Results on minimum optical phonon frequency, elastic constant C11 and elastic constant C13 for crystals that contain tin

Listed below are the minimum optical phonon frequency, elastic constant C11 and elastic constant C13 of 14 crystals that contain tin. All values are calculated, with PBE as the method and CP2K 2026.2 as the program.

\begin{tabular}{lrrr}
\hline
crystal & min. optical phonon at Γ (cm⁻¹) & C11 (GPa) & C13 (GPa) \\
\hline
WSnTe8 (P422) & 18.8 & 45.9 & 0.84 \\
Cs2SnPbCl6 (P4/mmm) & -51.9 & 49.5 & 8.15 \\
GeSnSeS (P4/mmm) & -164.5 & 94.1 & 12.74 \\
SnPb3 (R3m) & 19.3 & 44.8 & 17.24 \\
GeSn2C (P3m1) & 51.0 & 104.1 & 31.50 \\
SnPb6Se7 (R-3) & 15.7 & 83.6 & 34.72 \\
Sn2PbC3 (P3m1) & 69.0 & 221.5 & 35.26 \\
Sn2SeS (R-3m) & -43.0 & 89.2 & 36.81 \\
Ni3SnPbS2 (R-3m) & 52.9 & 96.2 & 45.03 \\
SiSnC2 (P3m1) & 87.5 & 319.8 & 45.69 \\
MgCdSn2O6 (R3) & 110.3 & 246.9 & 65.90 \\
AgAuPd6Sn4 (P-3m1) & 28.2 & 160.0 & 82.97 \\
ZrTiPd2Sn2 (P-4m2) & 93.2 & 188.2 & 88.53 \\
SiSn3O8 (R-3) & 96.7 & 361.1 & 88.55 \\
\hline
\end{tabular}

In general, the higher the minimum optical phonon frequency, the higher the elastic constant C11, with some exceptions. One departure from the trend concerns SnPb3 and GeSnSeS. With a minimum optical phonon frequency of 19.3 cm⁻¹, SnPb3 lies above GeSnSeS at -164.5 cm⁻¹, but its elastic constant C11, 44.8 GPa, is lower than that of GeSnSeS, 94.1 GPa. At the upper end of the range, MgCdSn2O6 reaches a minimum optical phonon frequency of 110.3 cm⁻¹. At the lower end stands GeSnSeS, with -164.5 cm⁻¹. Any negative entry in the table of phonon frequencies should be read as an imaginary frequency. Such a value indicates that the structure, as given, is not stable.